### Results for films with (010) faces that contain oxygen: mean nearest-neighbour distance, electron affinity and ionisation energy

The table lists the mean nearest-neighbour distance, electron affinity and ionisation energy of 12 films with (010) faces that contain oxygen, calculated with LDA in Quantum ESPRESSO.

| crystal | crystal structure | film | mean nearest-neighbour distance (Å) | electron affinity (eV) | ionisation energy (eV) |
|---|---|---|---|---|---|
| ZrO2(010) | P2_1/c | 10.4 Å | 2.021 | 1.8 | 3.827 |
| LaYSc2O6(010) | Cm | 6.8 Å | 2.028 | 2.0 | 4.729 |
| HfO2(010) | P2_1/c | 10.3 Å | 2.012 | 2.0 | 3.861 |
| Sc2TiSiO7(010) | Cm | 12.9 Å | 1.761 | 2.7 | 6.564 |
| BaSrCuO3(010) | Imm2 | 8.0 Å | 2.083 | 2.9 | 3.638 |
| KNO3(010) | Pnma | 5.3 Å | 1.536 | 2.9 | 6.253 |
| Li3Zn2SbO6(010) | C2/m | 13.4 Å | 1.997 | 3.4 | 5.925 |
| ZrHfO4(010) | Pc | 15.0 Å | 2.049 | 3.8 | 7.388 |
| HfTiO4(010) | Pc | 9.8 Å | 1.883 | 4.4 | 8.007 |
| ZrTiO4(010) | Pc | 4.9 Å | 1.886 | 4.7 | 8.000 |
| TiO2(010) | Pnma | 7.4 Å | 1.798 | 4.7 | 8.039 |
| V2O5(010) | Pmmn | 11.6 Å | 1.687 | 5.8 | 6.530 |

ZrO2(010) marks the lower end of the electron affinity values with 1.8 eV, and V2O5(010) the upper end with 5.8 eV. Ranking the crystals by electron affinity and by ionisation energy gives broadly similar orders, with a larger electron affinity usually meaning a higher ionisation energy. The tendency does not hold between BaSrCuO3(010) and LaYSc2O6(010): the electron affinity is 2.9 eV for BaSrCuO3(010) and 2.0 eV for LaYSc2O6(010), but the ionisation energy is 3.638 eV for BaSrCuO3(010) and 4.729 eV for LaYSc2O6(010), so BaSrCuO3(010) has the lower ionisation energy.